Crystals of space group P1: shear modulus, Debye temperature, volume per atom and Poisson's ratio

This memo reports shear modulus, Debye temperature, volume per atom and Poisson's ratio for 10 crystals of space group P1. All values come from PET-MAD-S 1.6+D3(BJ) calculations in UPET.

```json
[
  {"crystal": "Ga2In2Sb2AsP", "shear modulus (GPa)": 30, "elastic Debye temperature (K)": 258.3, "volume per atom (Å³)": 27.216, "Poisson's ratio": 0.27},
  {"crystal": "Al10GaBN12", "shear modulus (GPa)": 133, "elastic Debye temperature (K)": 932.2, "volume per atom (Å³)": 9.974, "Poisson's ratio": 0.24},
  {"crystal": "TaNbP2", "shear modulus (GPa)": 103, "elastic Debye temperature (K)": 448.6, "volume per atom (Å³)": 15.582, "Poisson's ratio": 0.25},
  {"crystal": "V4AlGaBi2O16", "shear modulus (GPa)": 43, "elastic Debye temperature (K)": 399.8, "volume per atom (Å³)": 11.300, "Poisson's ratio": 0.29},
  {"crystal": "Al4GaInN6", "shear modulus (GPa)": 112, "elastic Debye temperature (K)": 726.0, "volume per atom (Å³)": 11.229, "Poisson's ratio": 0.26},
  {"crystal": "Al2Cu2TeSeS2", "shear modulus (GPa)": 30, "elastic Debye temperature (K)": 313.5, "volume per atom (Å³)": 20.822, "Poisson's ratio": 0.32},
  {"crystal": "ZrZn4SiGeSnN8", "shear modulus (GPa)": 79, "elastic Debye temperature (K)": 530.9, "volume per atom (Å³)": 11.983, "Poisson's ratio": 0.30},
  {"crystal": "Zn2Cd4Te5S", "shear modulus (GPa)": 17, "elastic Debye temperature (K)": 184.4, "volume per atom (Å³)": 30.373, "Poisson's ratio": 0.33},
  {"crystal": "AlGa3In2As3P3", "shear modulus (GPa)": 39, "elastic Debye temperature (K)": 333.3, "volume per atom (Å³)": 22.891, "Poisson's ratio": 0.26},
  {"crystal": "AlGa3In2AsP5", "shear modulus (GPa)": 41, "elastic Debye temperature (K)": 361.2, "volume per atom (Å³)": 22.064, "Poisson's ratio": 0.27}
]
```

Zn2Cd4Te5S tops the table in Poisson's ratio with 0.33. Al10GaBN12 sits at the bottom with 0.24. In general, where the Poisson's ratio is higher, the shear modulus is lower. One exception is ZrZn4SiGeSnN8 compared with AlGa3In2As3P3. Its Poisson's ratio is higher (0.30 against 0.26), while its shear modulus is higher (79 GPa against 39 GPa).